We calculated distance to the site's neighbours, change in volume per atom and substitution energy for 10 point defects in crystals that contain oxygen with vdW-DF-cx in SIESTA 5.4.2, and the results are collected in the table below.

<table>
<tr><th>crystal</th><th>crystal structure</th><th>defect</th><th>mean distance to neighbours (Å)</th><th>change in volume (%)</th><th>substitution energy (eV)</th></tr>
<tr><td>Ca3SnO</td><td>Pm-3m</td><td>Ge-doped, cell of 40 atoms</td><td>3.35</td><td>-0.8</td><td>0.3</td></tr>
<tr><td>TaIrO4</td><td>Pmn2_1</td><td>La-doped, cell of 24 atoms</td><td>2.36</td><td>5.8</td><td>-1.7</td></tr>
<tr><td>LiInO</td><td>P4/mmm</td><td>F-doped, cell of 24 atoms</td><td>2.28</td><td>1.4</td><td>-2.0</td></tr>
<tr><td>Hf3SnO8</td><td>Immm</td><td>Bi-doped, cell of 24 atoms</td><td>2.23</td><td>3.3</td><td>8.8</td></tr>
<tr><td>Ir3WO8</td><td>Cmmm</td><td>As-doped, cell of 24 atoms</td><td>2.22</td><td>5.4</td><td>4.0</td></tr>
<tr><td>La2O3</td><td>Ia-3</td><td>Sc-doped, cell of 40 atoms</td><td>2.20</td><td>-2.5</td><td>0.2</td></tr>
<tr><td>IrO2</td><td>P4_2/mnm</td><td>Ca-doped, cell of 24 atoms</td><td>2.16</td><td>3.7</td><td>-3.4</td></tr>
<tr><td>MgRh2O4</td><td>spinel</td><td>Ir-doped, cell of 28 atoms</td><td>2.07</td><td>0.4</td><td>0.9</td></tr>
<tr><td>ScGaCu2O4</td><td>P-3m1</td><td>Ti-doped, cell of 32 atoms</td><td>2.05</td><td>1.1</td><td>-2.4</td></tr>
<tr><td>LiO8</td><td>C2/m</td><td>N-doped, cell of 36 atoms</td><td>1.18</td><td>1.2</td><td>0.1</td></tr>
</table>

Of all the crystals listed, Bi-doped Hf3SnO8 has the highest substitution energy (8.8 eV) and Ca-doped IrO2 the lowest (-3.4 eV). We could not find any clear link between distance to the site's neighbours and substitution energy in these results. For Bi-doped Hf3SnO8 and Sc-doped La2O3 the distance to the site's neighbours is almost equal (2.23 Å vs. 2.20 Å), whereas the substitution energy is clearly different (8.8 eV vs. 0.2 eV).